# Crystals that contain potassium: minimum direct gaps

Calculations with GLLB-SC, performed in GPAW 26.7.0, provide the minimum direct gaps of the 10 crystals that contain potassium gathered in the following table. Before these calculations, the crystal structures had been relaxed with r2SCAN. Note that the mean atomic mass is determined by the composition, not by the calculations.

| crystal | minimum direct gap (eV) | mean atomic mass (u) |
|---|---|---|
| KSnI3 (cubic perovskite) | 0.637 | 108 |
| Cs2KInI6 (Fm-3m) | 2.711 | 118 |
| K2Hg3Ge2S8 (C2) | 3.319 | 72 |
| KYSn2O6 (Amm2) | 4.246 | 46 |
| K6ZnSe4 (P6_3mc) | 4.364 | 56 |
| K3IO (Pm-3m) | 4.372 | 52 |
| K4Br2O (I4/mmm) | 4.377 | 47 |
| KAs4IO6 (P6/mmm) | 4.718 | 47 |
| KBrO3 (R3m) | 5.772 | 33 |
| K2S (antifluorite) | 6.190 | 37 |

A larger minimum direct gap generally goes along with a lower mean atomic mass in this set. An example of an exception is provided by K3IO and KYSn2O6. The minimum direct gap is larger for K3IO (4.372 eV) than for KYSn2O6 (4.246 eV), but the mean atomic mass is higher for K3IO, at 52 u against 46 u. A calculation of this type cannot tell us whether each crystal is possible to make. Some of those listed have only been described on paper.